Defect formation energy, outward shift of the neighbours, density of states near the Fermi level and maximum shift of a host atom of point defects in crystals that contain carbon

The table below lists the defect formation energy, outward shift of the neighbours, density of states near the Fermi level and maximum shift of a host atom of 13 point defects in crystals that contain carbon, all calculated with PBEsol in VASP.

```
crystal     crystal structure                                                                                                defect  defect formation energy (eV)  mean outward shift of neighbours (Å)  DOS within 0.4 eV of the Fermi level (states/eV per atom)  max. shift of a host atom (Å)
TaNbCN                   P3m1                                                                           N vacancy, cell of 35 atoms                           3.6                                  0.03                                                      0.482                            0.0
TiNbAlC                 P-6m2  C-on-Al antisite (next to 6 Al and 6 Ti), +0.5% biaxial strain in the (0001) plane, cell of 32 atoms                           3.5                                 -0.03                                                      0.372                            0.1
Si5GeSnC5                P3m1                                                            Si vacancy (site 4 of 5), cell of 35 atoms                           6.6                                  0.20                                                      0.226                            0.3
ZrHf3C2N2                Pmm2                                                            Hf vacancy (site 3 of 3), cell of 31 atoms                           5.3                                  0.11                                                      0.163                            0.1
ZrTa4C5                  R-3m                                                                          Zr vacancy, cell of 39 atoms                           6.4                                  0.05                                                      0.288                            0.1
Zr2InC               P6_3/mmc                                                                          In vacancy, cell of 31 atoms                           2.7                                  0.00                                                      0.424                            0.0
HfTa2C3                I4/mmm                                                                   Ta-on-Hf antisite, cell of 30 atoms                           0.7                                 -0.03                                                      0.294                            0.0
MoSiC2                  P-4m2                                                                    Si-on-C antisite, cell of 32 atoms                           0.3                                  0.44                                                      0.460                            0.5
ZrHfAl4C5                 R3m                                                             C vacancy (site 3 of 5), cell of 32 atoms                           1.3                                  0.11                                                      0.178                            0.1
Ti4CN3                   R-3m                                                             N vacancy (site 1 of 2), cell of 31 atoms                           2.9                                  0.06                                                      0.358                            0.1
Si3Ge3SnC                Pmm2                                                                   Si-on-Sn antisite, cell of 32 atoms                          -0.4                                 -0.19                                                      0.167                            0.2
ZrAlWC                  P-6m2                                                                           C vacancy, cell of 31 atoms                           2.2                                  0.02                                                      0.573                            0.1
Si4Ge2SnC3               P3m1                                                     Si-on-Ge antisite (site 2 of 2), cell of 30 atoms                          -0.2                                 -0.03                                                      0.174                            0.0
```

In this table the density of states near the Fermi level and the maximum shift of a host atom show no clear relation to each other. Sorted from the highest density of states near the Fermi level to the lowest density of states near the Fermi level, the list starts with the C vacancy in ZrAlWC at 0.573 states/eV per atom and ends with the Hf vacancy in ZrHf3C2N2 at 0.163 states/eV per atom.